I calculated the elastic constant C33, transverse speed of sound and elastic constant C12 for 17 crystals of three elements with PET-OMAD-S, using UPET, and put the results in the table below.

```
crystal	structure	C33 (GPa)	transverse speed of sound (km/s)	C12 (GPa)
KSnP	P6_3mc	49.3	2.2	20.5
Sn4Se3S5	R3m	76.9	2.3	22.5
CaBe2As2	P-3m1	142.4	3.4	30.2
Ga2PN	P-4m2	166.0	3.6	37.7
GaIn5P6	P31m	129.8	2.6	48.8
GaInS3	R32	127.9	2.4	74.7
Hf3CN	R3m	329.4	2.8	82.7
Ti3Ta2Al11	P4mm	204.7	3.7	93.2
InAlN2	R3m	335.9	3.6	101.8
Ta5NbC3	P31m	404.0	2.7	111.2
Hf3Ti2Si3	P6_3/mcm	258.4	2.9	118.9
ZrTiN2	R-3m	362.8	4.5	135.0
MgSiO3	R-3	346.5	5.8	142.1
TaVN2	P-6m2	749.6	4.4	159.3
GeSnO4	I4_1/a	216.9	2.8	166.2
Hf3CN2	I4/mmm	541.1	3.5	193.0
GaPt6As	P4/mmm	276.8	1.7	196.8
```

At the top end for elastic constant C12 is GaPt6As with 196.8 GPa. At the bottom is KSnP with 20.5 GPa. Broadly, the crystals with a higher elastic constant C12 are the ones with a higher elastic constant C33, though there are exceptions. One exception is GeSnO4 compared with Ta5NbC3: the elastic constant C12 of GeSnO4 is higher (166.2 GPa against 111.2 GPa), but its elastic constant C33 is lower, at 216.9 GPa against 404.0 GPa.